# Computed band gap, ionisation energy and electron affinity across sheets that contain sulfur

For each of 15 sheets that contain sulfur, the band gap, ionisation energy and electron affinity were calculated with LDA, using CP2K 2026.2, and are entered in the table. Geometries: taken from a prior relaxation with PBE+D3(BJ).

| crystal | form | band gap (eV) | ionisation energy (eV) | electron affinity (eV) |
|---|---|---|---|---|
| MoS2 | single layer | 1.810 | 6.0 | 4.219 |
| GaS | 3 layers | 1.494 | 5.8 | 4.325 |
| ZnGa2S4 | 2 layers | 0.811 | 5.3 | 4.462 |
| Sc2Sb2Te3S3 | single layer | 0.867 | 5.3 | 4.481 |
| InS | 5 layers | 1.183 | 5.7 | 4.521 |
| Mo2SeS3 | 2 layers | 1.149 | 5.7 | 4.552 |
| Ga2In2TeS3 | single layer | 1.003 | 5.6 | 4.587 |
| BiSbTe2S | 2 layers | 0.495 | 5.2 | 4.665 |
| In3TeSeS | 2 layers | 0.830 | 5.6 | 4.773 |
| Bi2Sb2Te3S3 | single layer | 0.638 | 5.4 | 4.782 |
| Sb4Te3S3 | 2 layers | 0.282 | 5.1 | 4.838 |
| AgSO3F | 2 layers | 1.950 | 7.0 | 5.090 |
| SnS2 | 2 layers | 1.289 | 6.9 | 5.584 |
| SiSn3S8 | 2 layers | 1.037 | 6.7 | 5.686 |
| ZrSn2S6 | single layer | 0.759 | 6.8 | 6.000 |

Most crystals with a larger band gap have a higher ionisation energy too, but the trend is not strict. Against the trend, InS has an ionisation energy of 5.7 eV, lower than the 6.8 eV of ZrSn2S6, even though its band gap of 1.183 eV is larger than the 0.759 eV of ZrSn2S6. AgSO3F has the largest band gap, at 1.950 eV. Sb4Te3S3 has the smallest, at 0.282 eV. For the 4 entries that contain antimony, the mean band gap comes to 0.571 eV, against 1.210 eV for the others.